Calculated outward shift of the neighbours and maximum shift of a host atom for oxygen vacancies in crystals that contain oxygen

Below are the outward shift of the neighbours and maximum shift of a host atom of 13 oxygen vacancies in crystals that contain oxygen. All values were calculated with PBE in VASP.

| crystal | crystal structure | defect | mean outward shift of neighbours (Å) | max. shift of a host atom (Å) |
|---|---|---|---|---|
| SrZrNb2O8 | C2 | O vacancy (site 3 of 4), cell of 23 atoms | -0.2 | 0.394 |
| WMoO6 | P4mm | O vacancy (next to 1 Mo), cell of 31 atoms | 0.5 | 0.496 |
| SiGeO4 | P2_1/c | O vacancy (next to 1 Ge and 2 Si), cell of 35 atoms | 0.0 | 0.314 |
| HfO2 | P2_1/c | O vacancy (4-fold site), cell of 23 atoms | 0.0 | 0.057 |
| ZnAu2SiO4 | P-3m1 | O vacancy (3-fold site), cell of 31 atoms | 0.0 | 0.034 |
| ZrHfO4 | P2_1/m | O vacancy (site 2 of 4), cell of 23 atoms | -0.1 | 0.113 |
| Mg6CdFeO8 | P4/mmm | O vacancy (next to 6 Mg), cell of 31 atoms | 0.0 | 0.039 |
| Ba2ZrTiO6 | Fm-3m | O vacancy, cell of 29 atoms | 0.1 | 0.106 |
| Ba2TeO | C2/m | O vacancy, +0.75% biaxial strain in the (11-20) plane, cell of 35 atoms | 0.2 | 0.264 |
| GeSn3O8 | Cmmm | O vacancy (site 1 of 3), cell of 23 atoms | 0.0 | 0.393 |
| Y2TaNbO8 | P2 | O vacancy (site 4 of 4), cell of 23 atoms | -0.2 | 0.233 |
| MgZnO2 | P-4m2 | O vacancy, cell of 31 atoms | -0.1 | 0.242 |
| ReWO6 | P4/mmm | O vacancy (next to 2 W), cell of 31 atoms | 0.1 | 0.148 |

No clear connection between the maximum shift of a host atom and the outward shift of the neighbours can be seen in this table. The maximum shift of a host atom ranges from 0.034 Å for the O vacancy in ZnAu2SiO4 to 0.496 Å for the O vacancy in WMoO6.